## Band gaps of crystals that contain oxygen

This table summarises the band gaps of 18 crystals that contain oxygen. The values are not measured but were calculated with PBE+D3 in ABINIT. These calculations start from structures that had already been relaxed with PBE. The mean atomic mass given in the table is not a result of the calculations but follows directly from the formula.

```
crystal	structure	band gap (eV)	mean atomic mass (u)
NaHO	Cmcm	2.9	13.3
SiO2	P3_121	5.7	20.0
Al2O3	R-3	5.6	20.4
Na2AlInSi4O12	C2	4.2	24.6
BaNa2MgN2O8	P-3	4.4	26.0
ZnAl2O4	spinel	3.8	26.2
BaNa2MgPNO8	P3	4.4	27.2
SiGeO4	P-3m1	3.7	27.5
AlGa3O6	R3	2.9	33.2
AlGa3O6	Cm	2.5	33.2
SiGe3N4O2	P1	3.1	33.4
ZnGeO3	R-3	2.1	37.2
Ga2O3	R-3	2.4	37.5
Zn2GeSnO6	R3	1.6	41.8
GaAgO2	P6_3/mmc	0.6	52.4
CeSO	half-Heusler	1.1	62.7
CeTeO	half-Heusler	0.7	94.6
CsAu3O2	P-3m1	1.9	126.0
```

- Of the crystals listed, SiO2 has the largest band gap, at 5.7 eV, and GaAgO2 the smallest band gap, at 0.6 eV.
- Crystals with a larger band gap tend, on the whole, to have a lower mean atomic mass.
- One departure concerns BaNa2MgPNO8 and NaHO. With a band gap of 4.4 eV, BaNa2MgPNO8 exceeds NaHO (2.9 eV), while its mean atomic mass, at 27.2 u, is higher than that of NaHO, at 13.3 u.